Table of defect formation energy and density of states near the Fermi level for nitrogen vacancies

Here you'll find 8 nitrogen vacancies. For each, the defect formation energy and density of states near the Fermi level were calculated with PBEsol in Quantum ESPRESSO 7.5.

| crystal | crystal structure | defect | defect formation energy (eV) | DOS within 0.4 eV of the Fermi level (states/eV per atom) |
|---|---|---|---|---|
| TiMoN2 | P3m1 | N vacancy (site 4 of 4), cell of 31 atoms | 3.3 | 0.54 |
| Ti2NO | R-3m | N vacancy, cell of 27 atoms | 4.0 | 0.52 |
| Ta2W2CN | P2/m | N vacancy, cell of 23 atoms | 2.3 | 0.49 |
| Nb2CN | P-3m1 | N vacancy, +2% biaxial strain in the (0001) plane, cell of 35 atoms | 2.1 | 0.43 |
| ZrHfTiN3 | P3m1 | N vacancy (next to 3 Ti and 3 Zr), cell of 23 atoms | 3.2 | 0.38 |
| ZrNbW2N4 | Pmm2 | N vacancy (next to 2 Nb, 3 W and 1 Zr), cell of 31 atoms | 1.8 | 0.30 |
| Zr2Hf2C3N | R-3m | N vacancy, cell of 31 atoms | 3.5 | 0.19 |
| Ga6AsN5 | P3m1 | N vacancy (site 4 of 5), cell of 35 atoms | 3.6 | 0.18 |

Among these, the N vacancy in Ti2NO has the highest defect formation energy (4.0 eV) and the N vacancy in ZrNbW2N4 has the lowest defect formation energy (1.8 eV). There is no clear connection between the density of states near the Fermi level and the defect formation energy for these crystals. For the 3 crystals that contain titanium, the mean defect formation energy comes to 3.5 eV. The remaining crystals average 2.7 eV.

Defects are treated as neutral here, and the energies are for atoms exchanged with the pure elements.